Crystals of space group P4/mmm that contain oxygen: entropy at 298 K and Young's modulus

The following table contains the entropy at 298 K and Young's modulus of 7 crystals of space group P4/mmm that contain oxygen. None of the values are measured. They were obtained from calculations with PET-OMAD-S in UPET 0.3.1.

| crystal | entropy at 298 K (J/(K·mol of atoms)) | Young's modulus (GPa) |
|---|---|---|
| MgZnO2 | 18.7 | 252.5 |
| MgCdO2 | 24.6 | 181.9 |
| SrCuO2 | 24.9 | 166.4 |
| CaCdO2 | 24.9 | 162.6 |
| SrCaO2 | 25.8 | 158.5 |
| LuBi2BrO4 | 28.7 | 116.2 |
| LuBi2ClO4 | 27.0 | 114.3 |

- The highest Young's modulus in the table belongs to MgZnO2 (252.5 GPa), while LuBi2ClO4 has the lowest (114.3 GPa).
- A higher Young's modulus usually goes together with a lower entropy at 298 K in this table.
- Not every pair follows this rule. With 116.2 GPa against 114.3 GPa, LuBi2BrO4 has a higher Young's modulus than LuBi2ClO4, but its entropy at 298 K is higher: 28.7 J/(K·mol of atoms) compared with 27.0 J/(K·mol of atoms).